Calculated density and mean nearest-neighbour distance of crystals of three elements

The table below lists the density and mean nearest-neighbour distance of 10 crystals of three elements, as calculated with PET-OMat-S in UPET 0.3.1. The mean atomic mass listed here is derived from the formula, not computed by the workflow.

```
crystal   structure  density (g/cm³)  mean nearest-neighbour distance (Å)  mean atomic mass (u)
Mn2P2O7        C2/m            3.594                                 1.66                 25.80
Zr3SiO8        P2/m            5.031                                 1.97                 35.81
Sc3AlN4       P-43m            3.325                                 2.01                 27.23
NaLiH2       P4/mmm            1.173                                 2.24                  7.99
Hf3CN2       I4/mmm           13.311                                 2.27                 95.92
Be4TeSe3      P-43m            4.454                                 2.28                 50.07
Mg2SeS         Ima2            2.653                                 2.50                 39.91
ScZnPt         Cmcm            9.661                                 2.69                101.81
CdSnSe         Cmme            6.221                                 2.88                103.36
Sr2LiPt          Cm            4.777                                 2.90                 94.32
```

Of the crystals in the table, Sr2LiPt has the largest mean nearest-neighbour distance, at 2.90 Å, and Mn2P2O7 the smallest mean nearest-neighbour distance, at 1.66 Å. In general, a higher mean atomic mass goes along with a larger mean nearest-neighbour distance in these crystals, with some exceptions.

The comparison between Zr3SiO8 and NaLiH2 departs from this pattern, since Zr3SiO8 has the higher mean atomic mass, 35.81 u against 7.99 u, while its mean nearest-neighbour distance is smaller, 1.97 Å against 2.24 Å. Another case that does not follow the tendency involves Hf3CN2 and Mg2SeS. The mean atomic mass of Hf3CN2 is higher (95.92 u against 39.91 u), but its mean nearest-neighbour distance of 2.27 Å is smaller than that of Mg2SeS, which is 2.50 Å. The comparison of Hf3CN2 with Sr2LiPt shows that nearly equal mean atomic mass (95.92 u against 94.32 u) can come with a clearly different mean nearest-neighbour distance (2.27 Å against 2.90 Å).